In the table, 9 films with (11-20) faces appear with their maximum atomic spin moment and work function. Each value was calculated with PBEsol in SIESTA. Before these calculations, the crystal structures had been relaxed with PBE.

| crystal | crystal structure | film | max. spin moment of an atom (μB) | work function (eV) |
|---|---|---|---|---|
| FePd(11-20) | R-3m | 5.4 Å | 3.2 | 4.277 |
| AlCoAg(11-20) | P3m1 | 4.2 Å | 1.7 | 4.032 |
| FeSb(11-20) | NiAs type | 8.0 Å | 2.5 | 4.343 |
| CrSb(11-20) | NiAs type | 6.0 Å | 3.6 | 4.386 |
| CrAgSe2(11-20) | R3m | 7.5 Å | 3.3 | 4.966 |
| CrTe(11-20) | NiAs type | 6.2 Å | 4.3 | 4.299 |
| CoCu(11-20) | WC type | 3.7 Å | 2.0 | 4.264 |
| MnNiTeSe(11-20) | P3m1 | 5.8 Å | 3.7 | 4.975 |
| BaMnO3(11-20) | P6_3/mmc | 8.6 Å | 2.6 | 4.218 |

- In this set, the maximum atomic spin moment ranged from 1.7 μB for AlCoAg(11-20) to 4.3 μB for CrTe(11-20).
- As a rule, though not without exceptions, the crystals with the larger work function were also those with the larger maximum atomic spin moment.
- This did not hold for CrAgSe2(11-20) and CrTe(11-20). Although the work function was larger for CrAgSe2(11-20) (4.966 eV) than for CrTe(11-20) (4.299 eV), the maximum atomic spin moment of CrAgSe2(11-20) (3.3 μB) was smaller than that of CrTe(11-20) (4.3 μB).
- For the 3 entries that contain chromium, the mean maximum atomic spin moment came to 3.7 μB, whereas the other entries gave 2.6 μB.
- Although their work functions were close (4.277 eV for FePd(11-20), 4.264 eV for CoCu(11-20)), the maximum atomic spin moments differed clearly: 3.2 μB against 2.0 μB.